**A table of longitudinal speed of sound and Poisson's ratio for crystals of space group Fm-3m**

Consider the 17 crystals of space group Fm-3m in the table below, whose longitudinal speed of sound and Poisson's ratio have been obtained from HSE06 calculations run in the unnamed plane-wave code.

```
crystal	longitudinal speed of sound (km/s)	Poisson's ratio
TiRh7	6.57	0.246
VMo3	6.66	0.319
TiPd7	4.96	0.341
MnZnF6	6.33	0.328
CaMnF6	6.05	0.318
Cu7Ge	4.79	0.315
Ca2AlRuO6	8.57	0.259
KBaV2O6	8.31	0.232
Ba2AlRuO6	6.78	0.257
MgMnF6	6.90	0.282
Zn2Ni6C	5.94	0.308
Mg2Sc6O	6.55	0.213
In2Ni6C	4.92	0.384
Ti6AlSnC2	7.44	0.279
CaSiF6	6.49	0.312
Mg2Sc6N	6.73	0.195
Ca2SiGeO6	9.46	0.227
```

The longitudinal speed of sound ranges from 4.79 km/s for Cu7Ge up to 9.46 km/s for Ca2SiGeO6. The Poisson's ratio and the longitudinal speed of sound tend to move in opposite directions: where the Poisson's ratio is higher, the longitudinal speed of sound is usually lower. Ti6AlSnC2 and Mg2Sc6O go against this tendency. Ti6AlSnC2 has the higher Poisson's ratio (0.279 against 0.213), yet its longitudinal speed of sound is higher: 7.44 km/s against 6.55 km/s. Averaging the longitudinal speed of sound over the 5 crystals that contain oxygen gives 7.93 km/s, compared with 6.15 km/s for the rest.